### Point defects in crystals that contain molybdenum, with calculated defect formation energy and outward shift of the neighbours

The table below lists defect formation energy and outward shift of the neighbours for 15 point defects in crystals that contain molybdenum, calculated with r2SCAN in the unnamed plane-wave code.

<table>
<tr><th>crystal</th><th>crystal structure</th><th>defect</th><th>defect formation energy (eV)</th><th>mean outward shift of neighbours (Å)</th></tr>
<tr><td>W2MoN3</td><td>R32</td><td>W vacancy, cell of 23 atoms</td><td>-2.4</td><td>0.068</td></tr>
<tr><td>CaMo2PbO8</td><td>I-4</td><td>Ca-on-Mo antisite (site 2 of 2), cell of 24 atoms</td><td>4.7</td><td>0.451</td></tr>
<tr><td>Ba2MoO4</td><td>I4/mmm</td><td>O vacancy (next to 2 Mo), cell of 34 atoms</td><td>6.2</td><td>-0.020</td></tr>
<tr><td>WMo</td><td>Imma</td><td>W vacancy, cell of 35 atoms</td><td>3.3</td><td>-0.011</td></tr>
<tr><td>TaNb4Mo5</td><td>P4/mmm</td><td>Nb-on-Ta antisite, cell of 40 atoms</td><td>0.1</td><td>-0.001</td></tr>
<tr><td>Mo3Si5Ge</td><td>Fmm2</td><td>Mo vacancy (next to 1 Ge and 9 Si), cell of 26 atoms</td><td>4.0</td><td>-0.020</td></tr>
<tr><td>AgMo3</td><td>P2/m</td><td>Ag-on-Mo antisite (14-fold site), cell of 24 atoms</td><td>-0.6</td><td>0.012</td></tr>
<tr><td>V5Mo</td><td>P-3m1</td><td>V-on-Mo antisite, cell of 36 atoms</td><td>0.0</td><td>-0.011</td></tr>
<tr><td>WMoS4</td><td>–</td><td>Mo-on-W antisite, sheet, cell of 36 atoms</td><td>-0.2</td><td>0.003</td></tr>
<tr><td>NbReMoS6</td><td>–</td><td>S vacancy (next to 2 Nb and 1 Re), sheet, cell of 26 atoms</td><td>2.7</td><td>-0.001</td></tr>
<tr><td>TiNb2MoSi8</td><td>C222</td><td>Si vacancy (next to 1 Mo, 2 Nb, 9 Si and 2 Ti), cell of 23 atoms</td><td>1.7</td><td>-0.027</td></tr>
<tr><td>Nb2PtIrMo4</td><td>Pm</td><td>Mo-on-Nb antisite (site 2 of 2), cell of 32 atoms</td><td>0.6</td><td>-0.016</td></tr>
<tr><td>Nb2MoN3</td><td>Cmcm</td><td>Nb vacancy, cell of 35 atoms</td><td>0.6</td><td>0.102</td></tr>
<tr><td>TiMo7N8</td><td>P3m1</td><td>Ti-on-Mo antisite (site 1 of 3), cell of 32 atoms</td><td>-2.5</td><td>-0.016</td></tr>
<tr><td>MoBiF6</td><td>R-3</td><td>Bi-on-Mo antisite, cell of 32 atoms</td><td>0.3</td><td>0.140</td></tr>
</table>

Among these crystals the outward shift of the neighbours is largest for the Ca-on-Mo antisite in CaMo2PbO8 (0.451 Å) and smallest for the Si vacancy in TiNb2MoSi8 (-0.027 Å). In this table the defect formation energy and the outward shift of the neighbours show no clear relation.